### Mean nearest-neighbour distance and density of crystals of four elements

All values of mean nearest-neighbour distance and density in this table come from PET-OMAD-S calculations performed with UPET 0.3.1 on 10 crystals of four elements.

| crystal | mean nearest-neighbour distance (Å) | density (g/cm³) |
|---|---|---|
| BaSrCd4As4 (C2/m) | 2.8092 | 6.2 |
| TaNbAsP (Pmm2) | 2.5371 | 9.7 |
| Al2GaInP4 (Pmm2) | 2.3823 | 3.5 |
| Li6WSiS8 (P-42m) | 2.2652 | 2.0 |
| Ti2AlMoC2 (P6_3mc) | 2.2048 | 5.5 |
| Ta2Nb3WC6 (C2/m) | 2.1985 | 11.4 |
| BaSr2Ti3O9 (P4/mmm) | 2.1111 | 5.5 |
| GaPb2SbO6 (P4/mmm) | 2.1086 | 9.3 |
| KNaTiO3 (C2/c) | 2.0654 | 3.1 |
| Nb2V2CN3 (Cm) | 2.0531 | 7.3 |

Among these crystals, BaSrCd4As4 has the largest mean nearest-neighbour distance, 2.8092 Å, and Nb2V2CN3 the smallest mean nearest-neighbour distance, 2.0531 Å. No clear relation between the density and the mean nearest-neighbour distance is apparent in this table.